**Computed minimum direct gap, ionisation energy and electron affinity for films with (110) faces**

This table gathers minimum direct gap, ionisation energy and electron affinity for 16 films with (110) faces. All of them came from LAK calculations run in VASP. The calculations started from structures that had already been relaxed with PBEsol.

```
crystal       crystal structure                    film  minimum direct gap (eV)  ionisation energy (eV)  electron affinity (eV)
CaTe(110)             rock salt                   6.7 Å                     1.19                    4.13                   2.938
SnPbSe2(110)                  –  9 Å, Sn at the surface                     1.35                    5.02                   3.822
SiC(110)            zinc blende        20.0 Å, H-capped                     2.41                    5.36                   3.001
Pb3SeS2(110)             I4/mmm                  11.9 Å                     1.66                    4.46                   2.801
TiC(110)            zinc blende                  11.6 Å                     0.60                    3.72                   3.295
YSc4N5(110)                I4/m                  20.4 Å                     0.78                    4.19                   3.494
NbN(110)                 I4_1md                   7.1 Å                     0.18                    2.76                   2.590
NaCl(110)             rock salt                  15.8 Å                     5.18                    6.66                   1.479
KH(110)               rock salt                   7.9 Å                     3.45                    3.65                   0.657
YAl2N3(110)              Cmc2_1                  15.0 Å                     2.35                    3.93                   1.581
BeTe(110)           zinc blende                   6.0 Å                     2.43                    5.56                   3.880
InAs(110)                     –  9 Å, As at the surface                     1.35                    5.21                   3.853
SiSn(110)           zinc blende        10.6 Å, H-capped                     1.62                    4.75                   3.133
LiI(110)              rock salt                  10.5 Å                     4.09                    5.95                   1.854
PbSnS2(110)              P4/mmm                  11.8 Å                     1.53                    4.20                   2.866
AlB2N3(110)                   –  8 Å, Al at the surface                     0.33                    2.85                   2.525
```

At one end of the range was NaCl(110), with an ionisation energy of 6.66 eV. At the other was NbN(110), with 2.76 eV. Broadly, the crystals with the higher ionisation energies were also those with the larger minimum direct gaps. One exception was SnPbSe2(110) compared with KH(110). Its ionisation energy was higher, at 5.02 eV versus 3.65 eV, but its minimum direct gap, at 1.35 eV, was smaller than the 3.45 eV of KH(110). InAs(110) and YAl2N3(110) likewise went against the trend. With 5.21 eV, InAs(110) had a higher ionisation energy than YAl2N3(110) with 3.93 eV, while the minimum direct gap of InAs(110), 1.35 eV, was smaller than that of YAl2N3(110), 2.35 eV. Similar ionisation energies did not mean similar minimum direct gaps: TiC(110) and KH(110) had 3.72 eV and 3.65 eV, but 0.60 eV and 3.45 eV.